**Computed effective hole mass and formation energy of crystals that contain zinc**

All values in this table were calculated with r2SCAN, using the unnamed code. It covers the effective hole mass and formation energy of 10 crystals that contain zinc.

| crystal | structure | hole mass (mₑ) | formation energy (eV/atom) |
|---|---|---|---|
| Zn2TeSe | P3m1 | 0.3 | -0.67 |
| Zn3Hg2Se5 | Imm2 | 0.2 | -0.60 |
| Zn4SiGe3O12 | R3 | 2.4 | -1.83 |
| Zn2Pb3Te4Se | C2/m | 0.4 | -0.43 |
| ZnTe | P6_3mc | 0.2 | -0.56 |
| SrZnO2 | Cmcm | 1.2 | -2.32 |
| ScZn3InO6 | R3m | 1.1 | -2.12 |
| Zn5Te2Se2S | R3m | 0.3 | -0.71 |
| ZnCd3SeS3 | Amm2 | 0.3 | -0.83 |
| ZnCd4Te5 | Imm2 | 0.2 | -0.56 |

Of all entries, Zn2Pb3Te4Se had the highest formation energy (-0.43 eV/atom) and SrZnO2 the lowest (-2.32 eV/atom). Crystals with a larger effective hole mass generally had a lower formation energy. Against the tendency, Zn2Pb3Te4Se shows a larger effective hole mass than Zn3Hg2Se5 (0.4 mₑ vs. 0.2 mₑ), while its formation energy is higher (-0.43 eV/atom vs. -0.60 eV/atom). Of the entries, 3 contain oxygen. Their mean formation energy was -2.09 eV/atom, against -0.62 eV/atom for the others.